For 10 point defects in crystals that contain carbon, the distance to the site's neighbours and change in volume per atom come from calculations with PET-OMat-S in UPET 0.3.1. The table collects them.

```
crystal     crystal structure                                                              defect  mean distance to neighbours (Å)  change in volume (%)
Si4GeC                   P3m1  In-doped, −2% biaxial strain in the (0001) plane, cell of 24 atoms                            2.522                 2.163
Si7C                    P-43m                                          As-doped, cell of 32 atoms                            2.493                 4.036
Sc2Nb2BC                   Cm                                           S-doped, cell of 24 atoms                            2.455                 2.280
TiSiC2                     Cm                                          As-doped, cell of 40 atoms                            2.322                 3.087
NbSi2C3                  P3m1                                           P-doped, cell of 24 atoms                            2.263                 4.176
Ti2AlC               P6_3/mmc                                          Zr-doped, cell of 32 atoms                            2.231                 1.620
Si9GeSnC                   Cm                                                             3.7% Co                            2.179                −0.330
TaVC2                I4_1/amd                                           W-doped, cell of 32 atoms                            2.170                −0.460
Si7Ge2SnC6                 Pm                                           P-doped, cell of 32 atoms                            1.919                 0.042
MgCN2                P6_3/mmc                                                             5.56% B                            1.332                 0.379
```

In-doped Si4GeC has the largest distance to the site's neighbours in the table, 2.522 Å. MgCN2 with 5.56% B has the smallest, 1.332 Å. In general, a larger distance to the site's neighbours goes with a larger change in volume per atom. In-doped Si4GeC and P-doped NbSi2C3 break the tendency. With 2.522 Å, In-doped Si4GeC has a larger distance to the site's neighbours than P-doped NbSi2C3, which has 2.263 Å. Yet the change in volume per atom of In-doped Si4GeC, 2.163 %, is smaller than that of P-doped NbSi2C3, 4.176 %. The distance to the site's neighbours of In-doped Si4GeC is 2.522 Å, close to the 2.493 Å of As-doped Si7C. The change in volume per atom, however, is 2.163 % for In-doped Si4GeC and 4.036 % for As-doped Si7C.